The values in the following table are the volume per atom, formation energy and density of 9 crystals that contain tellurium. I obtained them from PBEsol calculations carried out in GPAW. The column of mean atomic mass needs no calculation, since the formula fixes it.

| crystal | mean atomic mass (u) | volume per atom (Å³) | formation energy (eV/atom) | density (g/cm³) |
|---|---|---|---|---|
| K3NaTe2O6 (P-3) | 41.0 | 18.0 | -1.5399 | 3.78 |
| Cu3TeSe (Pm) | 79.4 | 17.6 | -0.0674 | 7.50 |
| TeSe3 (Im-3m) | 91.1 | 23.8 | 0.0820 | 6.35 |
| NaSc2AgTe4 (P4/mmm) | 91.4 | 25.4 | -0.8233 | 5.96 |
| Sn2TeSe (C2/m) | 111.0 | 28.4 | -0.3524 | 6.49 |
| In2Ag2Te3Se (C2) | 113.4 | 31.3 | -0.2547 | 6.01 |
| ZnCd3Te4 (Cmmm) | 114.1 | 26.2 | -0.2246 | 7.25 |
| Cd3HgTe4 (Cm) | 131.0 | 34.0 | -0.3201 | 6.39 |
| AuBiTe2 (R3m) | 165.3 | 28.0 | 0.0016 | 9.81 |

On the whole, the formation energy is higher where the density is higher. The formation energy of ZnCd3Te4 is lower than that of TeSe3 (-0.2246 eV/atom against 0.0820 eV/atom), even though ZnCd3Te4 has the higher density (7.25 g/cm³ against 6.35 g/cm³). Averaged over the 4 crystals that contain selenium, the formation energy comes to -0.1481 eV/atom, against -0.5813 eV/atom for the rest.